Table of transverse speed of sound, elastic constant C12 and volume per atom for crystals of two elements

For 14 crystals of two elements, the table gives the transverse speed of sound, elastic constant C12 and volume per atom as calculated with HSE06 in the unnamed plane-wave code.

| crystal | structure | transverse speed of sound (km/s) | C12 (GPa) | volume per atom (Å³) |
|---|---|---|---|---|
| TaN | WC type | 4.3 | 215.0 | 10.7 |
| Ni4W | I4/m | 2.9 | 188.6 | 11.3 |
| CrNi4 | I4/m | 3.2 | 161.4 | 10.4 |
| VMo3 | Fm-3m | 3.4 | 158.8 | 14.8 |
| NiMo3 | Pm-3n | 3.3 | 151.6 | 14.1 |
| RuGe2 | I4/mcm | 3.1 | 125.6 | 15.3 |
| ZrC | rock salt | 5.2 | 109.1 | 12.9 |
| Al2Co | antifluorite | 3.5 | 88.5 | 14.6 |
| AuSn | NiAs type | 1.4 | 78.2 | 23.0 |
| SrO | NiAs type | 3.1 | 67.3 | 16.9 |
| ScCo | CsCl type | 3.9 | 65.8 | 14.9 |
| MgTe | R3m | 1.9 | 29.9 | 33.8 |
| MgTe | rock salt | 2.6 | 27.4 | 26.1 |
| PbS | rock salt | 2.1 | 18.0 | 26.6 |

The transverse speed of sound ranges from 1.4 km/s for AuSn to 5.2 km/s for ZrC. Where the volume per atom is larger, the transverse speed of sound tends to be lower. Compare ScCo and Ni4W. The volume per atom of ScCo is larger, 14.9 Å³ against 11.3 Å³, but its transverse speed of sound is higher: 3.9 km/s against 2.9 km/s.